Calculations with PBE+D3 in SIESTA provide the change in volume per atom, distance to the site's neighbours and maximum gap near the Fermi level of the 9 point defects in crystals that contain selenium compiled below.

| crystal | crystal structure | defect | change in volume (%) | mean distance to neighbours (Å) | max. gap near the Fermi level (eV) |
|---|---|---|---|---|---|
| Cd5Te3Se2 | I-4m2 | 20% Sb | 4.785 | 3.098 | 0.5 |
| Cd4Se3S | Cm | 8.33% As | −0.181 | 2.604 | 0.6 |
| Cd3Te2Se | I-4m2 | 20% Cl | 0.901 | 2.771 | 0.6 |
| SnSeS | P-3m1 | I-doped, cell of 24 atoms | 3.414 | 3.072 | 0.7 |
| Cd4SeS3 | P-43m | P-doped, cell of 32 atoms | −0.052 | 2.505 | 0.9 |
| ZnCd2SeS2 | Imm2 | 10% In | 1.493 | 2.590 | 0.9 |
| Mg2Hg2SeS3 | P3m1 | 12.5% Al | −0.603 | 2.322 | 0.9 |
| Ga2SeS | R3m | Te-doped, cell of 28 atoms | 2.991 | 2.673 | 1.0 |
| Zn2SeS | R3m | 14.3% P | 0.061 | 2.316 | 1.7 |

With 1.7 eV, Zn2SeS with 14.3% P shows the largest maximum gap near the Fermi level of the crystals listed, whereas Cd5Te3Se2 with 20% Sb shows the smallest maximum gap near the Fermi level, 0.5 eV. For the majority of entries, a larger maximum gap near the Fermi level is accompanied by a smaller distance to the site's neighbours. Comparing Te-doped Ga2SeS with P-doped Cd4SeS3 gives a counterexample. The maximum gap near the Fermi level of Te-doped Ga2SeS (1.0 eV) exceeds that of P-doped Cd4SeS3 (0.9 eV), while the distance to the site's neighbours of Te-doped Ga2SeS (2.673 Å) is larger than that of P-doped Cd4SeS3 (2.505 Å). For the 5 crystals that contain cadmium, the maximum gap near the Fermi level averages 0.7 eV. The other crystals average 1.1 eV.